Table of crystals that contain iron with formation energy and degree of spin polarisation near the Fermi level

The table lists formation energy and degree of spin polarisation near the Fermi level for 8 crystals that contain iron. We compute all values with PBEsol in VASP 6.6.1.

| crystal | formation energy (eV/atom) | degree of spin polarisation (%) |
|---|---|---|
| Sr2HfFeO6 (P4/mmm) | −2.759 | 84.9 |
| Ti4FeCuIr2 (R-3m) | −0.601 | 31.1 |
| MnFeNi5Ir (Pmm2) | −0.066 | 5.8 |
| Mn3Ga2Fe3 (C2/m) | −0.066 | 1.1 |
| Fe4Co (I4/m) | −0.010 | 18.4 |
| FeNi4Pd2 (C2/m) | 0.020 | 73.5 |
| Fe4C (Pm-3m) | 0.093 | 73.4 |
| Zn4Fe4CO (Pmmm) | 0.349 | 53.7 |

Zn4Fe4CO has the highest formation energy in the table, at 0.349 eV/atom, and Sr2HfFeO6 the lowest, at −2.759 eV/atom. We find no clear link between the formation energy and the degree of spin polarisation near the Fermi level for these crystals.